Calculations with PET-OMat-S in UPET 0.3.1 give the distance to the site's neighbours and change in volume per atom of the 6 point defects in crystals that contain oxygen collected in the table.

| crystal | crystal structure | defect | mean distance to neighbours (Å) | change in volume (%) |
|---|---|---|---|---|
| BaSrTi2O6 | R3m | 8.33% N | 1.998 | 0.393 |
| LaAsO4 | I4_1/a | Ge-doped, cell of 24 atoms | 1.788 | 0.556 |
| Cu2O | Pn-3m | Pt-doped, cell of 24 atoms | 2.034 | 1.240 |
| ZnCO3 | R-3c | In-doped, cell of 40 atoms | 2.190 | 1.657 |
| SrO | rock salt | Ba-doped, cell of 32 atoms | 2.698 | 1.680 |
| Ta2O5 | Pmmn | 5% Si | 2.071 | 2.492 |

No crystal in the table exceeds Ba-doped SrO in distance to the site's neighbours, which reaches 2.698 Å there, and none falls below Ge-doped LaAsO4, at 1.788 Å. As a rule, though not always, the crystals whose distance to the site's neighbours is larger are also those whose change in volume per atom is larger. Compare BaSrTi2O6 with 8.33% N with Ge-doped LaAsO4. The distance to the site's neighbours of BaSrTi2O6 with 8.33% N is 1.998 Å, that of Ge-doped LaAsO4 1.788 Å, and yet the change in volume per atom of BaSrTi2O6 with 8.33% N (0.393 %) is smaller than that of Ge-doped LaAsO4 (0.556 %). Although BaSrTi2O6 with 8.33% N and Pt-doped Cu2O are almost alike in distance to the site's neighbours (1.998 Å against 2.034 Å), they are clearly apart in change in volume per atom, with 0.393 % and 1.240 %.